Calculations with PBE, performed in VASP, provide the defect formation energy, density of states near the Fermi level and maximum shift of a host atom of the 11 nitrogen interstitials shown below.

```json
[
  {"crystal": "Zr", "crystal structure": "hcp", "defect": "N interstitial, cell of 37 atoms", "defect formation energy (eV)": -3.7, "DOS within 0.4 eV of the Fermi level (states/eV per atom)": 1.1, "max. shift of a host atom (Å)": 0.03},
  {"crystal": "Fe3N", "crystal structure": "P6_322", "defect": "N interstitial, cell of 25 atoms", "defect formation energy (eV)": 0.5, "DOS within 0.4 eV of the Fermi level (states/eV per atom)": 0.9, "max. shift of a host atom (Å)": 0.07},
  {"crystal": "Mg", "crystal structure": "hcp", "defect": "N interstitial, cell of 37 atoms", "defect formation energy (eV)": -1.1, "DOS within 0.4 eV of the Fermi level (states/eV per atom)": 0.4, "max. shift of a host atom (Å)": 0.09},
  {"crystal": "ZrSi", "crystal structure": "Cmcm", "defect": "N interstitial, cell of 25 atoms", "defect formation energy (eV)": 0.6, "DOS within 0.4 eV of the Fermi level (states/eV per atom)": 0.4, "max. shift of a host atom (Å)": 0.13},
  {"crystal": "ZrHfH4", "crystal structure": "C2/m", "defect": "N interstitial, cell of 25 atoms", "defect formation energy (eV)": 0.1, "DOS within 0.4 eV of the Fermi level (states/eV per atom)": 0.3, "max. shift of a host atom (Å)": 0.19},
  {"crystal": "ZrHfCu2Si4", "crystal structure": "P4mm", "defect": "N interstitial, cell of 33 atoms", "defect formation energy (eV)": 0.4, "DOS within 0.4 eV of the Fermi level (states/eV per atom)": 0.3, "max. shift of a host atom (Å)": 0.23},
  {"crystal": "NbWMoSi6", "crystal structure": "Imm2", "defect": "N interstitial, cell of 28 atoms", "defect formation energy (eV)": 2.1, "DOS within 0.4 eV of the Fermi level (states/eV per atom)": 0.2, "max. shift of a host atom (Å)": 0.24},
  {"crystal": "CuPt7", "crystal structure": "Fm-3m", "defect": "N interstitial, cell of 33 atoms", "defect formation energy (eV)": 2.5, "DOS within 0.4 eV of the Fermi level (states/eV per atom)": 1.1, "max. shift of a host atom (Å)": 0.24},
  {"crystal": "TaNbN2", "crystal structure": "Pmma", "defect": "N interstitial, cell of 33 atoms", "defect formation energy (eV)": 4.2, "DOS within 0.4 eV of the Fermi level (states/eV per atom)": 0.2, "max. shift of a host atom (Å)": 0.66},
  {"crystal": "Zr3Ti2N5", "crystal structure": "R-3m", "defect": "N interstitial, cell of 41 atoms", "defect formation energy (eV)": 3.5, "DOS within 0.4 eV of the Fermi level (states/eV per atom)": 0.4, "max. shift of a host atom (Å)": 0.67},
  {"crystal": "In3SbAsN", "crystal structure": "P3m1", "defect": "N interstitial, cell of 25 atoms", "defect formation energy (eV)": 0.7, "DOS within 0.4 eV of the Fermi level (states/eV per atom)": 0.3, "max. shift of a host atom (Å)": 0.93}
]
```

Among these crystals, the N interstitial in In3SbAsN shows the largest maximum shift of a host atom (0.93 Å), while the N interstitial in Zr shows the smallest (0.03 Å). A larger maximum shift of a host atom tends to go with a higher defect formation energy, although the relation is not strict.

Compared with the N interstitial in Fe3N, the N interstitial in ZrHfH4 has a larger maximum shift of a host atom (0.19 Å versus 0.07 Å) but a lower defect formation energy (0.1 eV versus 0.5 eV), contrary to the general pattern. Taken as a group, the 4 crystals that contain nitrogen average 0.58 Å in maximum shift of a host atom. The others average 0.16 Å. All defects considered are neutral. Their energies are given for atoms exchanged with the pure elements.